For 6 sheets that contain bismuth I calculated the band gap, work function, energy above the bulk and layer spacing with PBE+D3(BJ), using VASP 6.6.1, and collected the results below.

| crystal | form | band gap (eV) | work function (eV) | energy above the bulk (J/m²) | layer spacing (Å) |
|---|---|---|---|---|---|
| GeBi2I2 | 2 layers | 0.0 | 4.711 | 0.27 | 10.51 |
| Sc2Bi2As3I3 | 2 layers | 0.0 | 4.986 | 0.45 | 9.65 |
| NiBBiN | 2 layers | 0.0 | 3.456 | 0.89 | 7.86 |
| PdBi2 | 2 layers | 0.0 | 3.791 | 1.13 | 6.50 |
| Cu3Bi2 | 3 layers | 0.0 | 4.144 | 0.89 | 7.27 |
| NbBiCl | 2 layers | 0.0 | 3.747 | 0.48 | 7.54 |

Of all the crystals here, PdBi2 has the smallest layer spacing, 6.50 Å, and GeBi2I2 the largest, 10.51 Å. On the whole, layer spacing goes down as energy above the bulk goes up: where the energy above the bulk is higher, the layer spacing tends to be smaller. Compare NiBBiN and NbBiCl: NiBBiN has an energy above the bulk of 0.89 J/m² and NbBiCl one of 0.48 J/m², so NiBBiN has the higher energy above the bulk. Its layer spacing is larger, though: 7.86 Å for NiBBiN, 7.54 Å for NbBiCl.